# Films with (110) faces, with calculated mean nearest-neighbour distance and surface energy

Using UPET and PET-OMat-S, the mean nearest-neighbour distance and surface energy were calculated for 10 films with (110) faces. The results are tabulated below.

| crystal | crystal structure | film | mean nearest-neighbour distance (Å) | surface energy (J/m²) |
|---|---|---|---|---|
| V2FeRu(110) | P4/mmm | 4.1 Å | 2.34 | 2.3 |
| AlFe2Si(110) | Heusler | 3.9 Å | 2.45 | 1.8 |
| ZnRu2Si(110) | P4/mmm | 6.2 Å | 2.51 | 1.8 |
| ScVSi4(110) | F222 | 6.2 Å | 2.47 | 1.7 |
| Al4W(110) | I4/m | 9.3 Å | 2.65 | 1.6 |
| HfCo(110) | CsCl type | 4.4 Å | 2.50 | 1.5 |
| Al2Ru(110) | antifluorite | 8.2 Å | 2.50 | 1.4 |
| AlAs(110) | zinc blende | 22.3 Å | 2.47 | 0.7 |
| SrTe(110) | rock salt | 7.0 Å | 3.31 | 0.6 |
| InSe(110) | rock salt | 6.3 Å | 2.88 | 0.2 |

Among the crystals listed, SrTe(110) has the largest mean nearest-neighbour distance, at 3.31 Å, while V2FeRu(110) has the smallest, at 2.34 Å. Crystals with a higher surface energy tend to have a smaller mean nearest-neighbour distance, although the trend is not without exceptions. A case that does not fit is the comparison of ZnRu2Si(110) (surface energy 1.8 J/m², mean nearest-neighbour distance 2.51 Å) with AlAs(110) (surface energy 0.7 J/m², mean nearest-neighbour distance 2.47 Å), where the higher surface energy is accompanied by a larger mean nearest-neighbour distance.